**Calculated lattice parameters a of crystals of space group P-6 that contain germanium**

The table lists the lattice parameters a of 10 crystals of space group P-6 that contain germanium, calculated with PBE in GPAW. The mean atomic mass is not a calculated result but follows from the chemical formula.

\begin{tabular}{lrr}
\hline
crystal & a (Å) & mean atomic mass (u) \\
\hline
Co3Pd3Si2Ge & 6.1365 & 69.43 \\
Ru6SiGe2 & 6.2042 & 86.64 \\
Ni3Pd3Si2Ge & 6.2305 & 69.35 \\
VRu4Ge & 6.2531 & 87.98 \\
Ti3Pt3Si2Ge & 6.5050 & 95.29 \\
Ru4GePb & 6.5400 & 114.02 \\
Pd6Si2Ge & 6.6239 & 85.26 \\
Pt6SiGe2 & 6.7146 & 149.31 \\
Si3Ge3N8 & 7.9151 & 29.59 \\
Ge3Sn3N8 & 8.5133 & 49.01 \\
\hline
\end{tabular}

The values of mean atomic mass scatter without a clear dependence on lattice parameter a. The calculations say nothing about whether every one of these crystals can be made. Some are purely hypothetical.